Calculated density and mean nearest-neighbour distance of crystals that contain phosphorus

For 12 crystals that contain phosphorus, density and mean nearest-neighbour distance were calculated with optB86b-vdW, using VASP 6.6.1. The mean atomic mass follows directly from the composition and was not calculated.

```
crystal     structure  mean atomic mass (u)  density (g/cm³)  mean nearest-neighbour distance (Å)
Ta2Nb2AsP3         C2                  89.4            9.152                                2.538
WMoP2I2        Pmc2_1                  99.3            7.447                                2.538
RbWP2F         P4/mmm                  70.1            5.824                                2.488
Ga2In4Sb5P       P3m1                 103.2            5.394                                2.686
GaIn2Sb2P        P3m1                  95.6            5.263                                2.629
Ga2In2As3P        R3m                  78.1            5.116                                2.503
Ga2PN           P-6m2                  46.1            4.453                                2.124
CdGeP2            R3m                  61.7            4.352                                2.390
AlBSbP           P3m1                  47.6            4.026                                2.167
AlBP2           P-3m1                  24.9            2.973                                2.205
BP           wurtzite                  20.9            2.961                                1.962
Al2PN            P3m1                  24.7            2.718                                2.032
```

The mean nearest-neighbour distance is largest for Ga2In4Sb5P, at 2.686 Å, and smallest for BP, at 1.962 Å. A higher mean atomic mass is mostly found in crystals whose mean nearest-neighbour distance is larger. An exception: GaIn2Sb2P has a larger mean nearest-neighbour distance than WMoP2I2 (2.629 Å against 2.538 Å), while its mean atomic mass is lower (95.6 u against 99.3 u).